Listed here are 7 crystals that contain tin with their band gap and maximum atomic spin moment. The values come from calculations with LDA, run in Quantum ESPRESSO. All structures were first relaxed with rev-vdW-DF2. Being fixed by the formula, the mean atomic mass is listed for reference and was not calculated. With LDA, calculated band gaps usually come out smaller than measured values.

```json
[
  {"crystal": "NiSnI6", "structure": "R3", "mean atomic mass (u)": 117, "band gap (eV)": 0.2, "max. spin moment of an atom (μB)": 1.16},
  {"crystal": "NiSnBr6", "structure": "R3", "mean atomic mass (u)": 82, "band gap (eV)": 0.8, "max. spin moment of an atom (μB)": 1.33},
  {"crystal": "ReSnS4", "structure": "P3m1", "mean atomic mass (u)": 72, "band gap (eV)": 0.0, "max. spin moment of an atom (μB)": 0.54},
  {"crystal": "CuSn3O4", "structure": "P4/mmm", "mean atomic mass (u)": 60, "band gap (eV)": 0.0, "max. spin moment of an atom (μB)": 0.00},
  {"crystal": "VSn3SeS7", "structure": "P3m1", "mean atomic mass (u)": 59, "band gap (eV)": 0.0, "max. spin moment of an atom (μB)": 1.09},
  {"crystal": "VSn2S6", "structure": "P-3m1", "mean atomic mass (u)": 53, "band gap (eV)": 0.0, "max. spin moment of an atom (μB)": 1.01},
  {"crystal": "NiSnCl6", "structure": "R3", "mean atomic mass (u)": 49, "band gap (eV)": 1.1, "max. spin moment of an atom (μB)": 1.42}
]
```

Between CuSn3O4, at 0.00 μB, and NiSnCl6, at 1.42 μB, lie all other maximum atomic spin moments of the table. A larger band gap goes, on the whole, with a larger maximum atomic spin moment. Down one group of the periodic table, with only one element changed, the maximum atomic spin moment falls at each step: NiSnCl6 1.42 μB, NiSnBr6 1.33 μB, NiSnI6 1.16 μB. A mean maximum atomic spin moment of 1.30 μB holds for the 3 crystals that contain nickel. For the remaining crystals it is 0.66 μB.